This brief covers 9 crystals of space group P3_121. The lattice parameter a, Young's modulus and Debye temperature in the table come from my MACE-MPA-0 calculations in MACE 0.3.16.

```json
[
  {"crystal": "CaLi2SiO4", "a (Å)": 5.03, "Young's modulus (GPa)": 131.62, "elastic Debye temperature (K)": 655},
  {"crystal": "InNO4", "a (Å)": 4.49, "Young's modulus (GPa)": 128.26, "elastic Debye temperature (K)": 475},
  {"crystal": "SiO2", "a (Å)": 5.02, "Young's modulus (GPa)": 90.66, "elastic Debye temperature (K)": 565},
  {"crystal": "GeO2", "a (Å)": 5.11, "Young's modulus (GPa)": 64.64, "elastic Debye temperature (K)": 345},
  {"crystal": "CdTe", "a (Å)": 4.56, "Young's modulus (GPa)": 44.86, "elastic Debye temperature (K)": 174},
  {"crystal": "NiPO4", "a (Å)": 5.10, "Young's modulus (GPa)": 42.49, "elastic Debye temperature (K)": 328},
  {"crystal": "HgO", "a (Å)": 3.76, "Young's modulus (GPa)": 35.53, "elastic Debye temperature (K)": 149},
  {"crystal": "GaSbO4", "a (Å)": 5.26, "Young's modulus (GPa)": 31.68, "elastic Debye temperature (K)": 220},
  {"crystal": "GaBiO4", "a (Å)": 5.25, "Young's modulus (GPa)": 13.77, "elastic Debye temperature (K)": 122}
]
```

For Young's modulus, the range runs from 13.77 GPa for GaBiO4 up to 131.62 GPa for CaLi2SiO4. Where the Debye temperature is higher, the Young's modulus is usually higher too. I note an exception in SiO2 and InNO4. The Debye temperature is 565 K for SiO2 and 475 K for InNO4, and the Young's modulus is 90.66 GPa and 128.26 GPa, so the Young's modulus of SiO2 is lower.